**Density, formation energy and volume per atom across crystals that contain titanium**

The following table collects calculated values of the density, formation energy and volume per atom for 9 crystals that contain titanium. Each value was obtained with PET-MAD-S 1.6, as implemented in UPET.

```
crystal      structure  density (g/cm³)  formation energy (eV/atom)  volume per atom (Å³)
Na2Ti3Cl8          R3m              2.8                       -1.84                  21.9
LaTiSi2         Pmc2_1              4.7                       -0.54                  21.3
HfTi2             C2/m              7.8                        0.12                  19.4
Ti12GaIn2Sn      P-6m2              5.9                       -0.27                  17.5
TiW2              C2/m             14.3                       -0.13                  16.0
Ti3VSi4           Pmmm              4.5                       -0.47                  14.0
Ti2Ta3C5          C2/m             10.8                       -0.91                  10.7
Hf3TiVN5          Imm2             10.9                       -1.77                  10.7
Hf3TiMo2N6       P-62m             11.3                       -1.40                  10.5
```

A larger volume per atom usually goes together with a lower density in this table. The tendency does not hold for HfTi2 and Ti3VSi4: HfTi2 has the larger volume per atom, 19.4 Å³ against 14.0 Å³, but a higher density, 7.8 g/cm³ against 4.5 g/cm³. HfTi2 has the larger volume per atom and yet the higher density. This follows from the mean atomic mass, which is 91.41 u for HfTi2 against 38.36 u for Ti3VSi4. Density equals mean atomic mass divided by volume per atom. The heavier atoms of HfTi2 more than make up for the extra volume. TiW2 and Ti2Ta3C5 form a second exception. TiW2 has the larger volume per atom of the two, at 16.0 Å³ against 10.7 Å³. Its density, however, is higher than that of Ti2Ta3C5, at 14.3 g/cm³ against 10.8 g/cm³. The larger volume per atom of TiW2 would, taken alone, make it less dense than Ti2Ta3C5. Its atoms, however, are heavier on average. The mean atomic mass is 138.52 u for TiW2 and 69.86 u for Ti2Ta3C5. Since density is mean atomic mass over volume per atom, this difference decides the outcome. The volume per atom ranges from 10.5 Å³ for Hf3TiMo2N6 to 21.9 Å³ for Na2Ti3Cl8.

These calculations say nothing about whether every crystal listed can be made. Some of the crystals exist only on paper.